## Calculated volume per atom and degree of spin polarisation near the Fermi level of crystals of space group P-6m2

We calculated the volume per atom and degree of spin polarisation near the Fermi level of 6 crystals of space group P-6m2 with PBE in VASP. The table collects the results.

| crystal | volume per atom (Å³) | degree of spin polarisation (%) |
|---|---|---|
| FeNi9 | 10.97 | 79.54 |
| CoCu6Pt | 12.46 | 60.66 |
| FeNiIr2 | 13.00 | 38.16 |
| FePd9 | 15.11 | 30.07 |
| Cr3Fe3Bi2 | 16.08 | 15.50 |
| Mn6AlSn | 13.13 | 0.97 |

The volume per atom is largest for Cr3Fe3Bi2 (16.08 Å³) and smallest for FeNi9 (10.97 Å³). Crystals with a larger volume per atom tend to have a lower degree of spin polarisation near the Fermi level. Compared with Mn6AlSn, FePd9 has the larger volume per atom (15.11 Å³ against 13.13 Å³), yet its degree of spin polarisation near the Fermi level is higher, at 30.07 % against 0.97 %.